### Density and volume per atom for crystals that contain fluorine: calculated values

For 8 crystals that contain fluorine, the density and volume per atom were calculated with PET-MAD-S 1.6, using UPET 0.3.1, and are collected in the following table. The column with the mean atomic mass is given by the formula alone and is not a calculated result.

```
crystal,structure,density (g/cm³),mean atomic mass (u),volume per atom (Å³)
MgF2,Pa-3,3.47,20.8,9.93
YF3,Fm-3m,5.75,36.5,10.54
NaGaF4,R-3m,4.21,28.1,11.10
Na2NiF6,Fm-3m,3.40,24.3,11.87
CaCdF4,P4/mmm,4.78,38.1,13.23
RbF,rock salt,3.90,52.2,22.22
La2SbClF2,P4mm,5.89,78.8,22.23
CdF2,P6_222,2.65,50.1,31.43
```

Where the mean atomic mass is higher, the volume per atom is mostly larger too. Against this tendency, YF3 has a higher mean atomic mass than Na2NiF6 (36.5 u against 24.3 u) and still a smaller volume per atom (10.54 Å³ against 11.87 Å³). The volume per atom ranges from 9.93 Å³ for MgF2 to 31.43 Å³ for CdF2.